Surface energy, work function, mean nearest-neighbour distance and density of states near the Fermi level in a set of films with (10-10) faces that contain silicon

This section reports calculated surface energy, work function, mean nearest-neighbour distance and density of states near the Fermi level for 10 films with (10-10) faces that contain silicon. All values come from PBEsol calculations carried out in the unnamed code.

| crystal | crystal structure | film | surface energy (J/m²) | work function (eV) | mean nearest-neighbour distance (Å) | DOS within 0.2 eV of the Fermi level (states/eV per atom) |
|---|---|---|---|---|---|---|
| Zr3Ti3SiGe2(10-10) | P-62m | 6.1 Å | 2.4 | 3.671 | 2.619 | 1.334 |
| TiReSi(10-10) | P-62m | 13.7 Å | 3.0 | 4.583 | 2.480 | 0.572 |
| ZrReSi(10-10) | P-62m | 12.0 Å | 3.0 | 4.067 | 2.561 | 0.548 |
| Co2PtSi6(10-10) | P-3m1 | 6.6 Å | 1.9 | 4.939 | 2.279 | 0.501 |
| MnAl2Si(10-10) | P6_3/mmc | 10.3 Å | 2.3 | 4.515 | 2.444 | 0.483 |
| Co2PdSi6(10-10) | P-3m1 | 6.5 Å | 1.9 | 4.980 | 2.280 | 0.479 |
| CoNiSi4(10-10) | R-3m | 5.4 Å | 2.0 | 4.846 | 2.267 | 0.462 |
| ScCuSi(10-10) | P-62m | 21.9 Å | 2.0 | 3.194 | 2.532 | 0.268 |
| Pd2Si(10-10) | P-62m | 11.2 Å | 1.7 | 4.839 | 2.409 | 0.259 |
| Pt2Si(10-10) | P-62m | 22.5 Å | 1.7 | 5.217 | 2.404 | 0.233 |

There is a general tendency for the density of states near the Fermi level to be higher where the surface energy is higher, although the pattern is not strict. CoNiSi4(10-10) and Co2PtSi6(10-10) illustrate an exception: the surface energy of CoNiSi4(10-10) (2.0 J/m²) is higher than that of Co2PtSi6(10-10) (1.9 J/m²), but the density of states near the Fermi level of CoNiSi4(10-10) (0.462 states/eV per atom) is lower than that of Co2PtSi6(10-10) (0.501 states/eV per atom).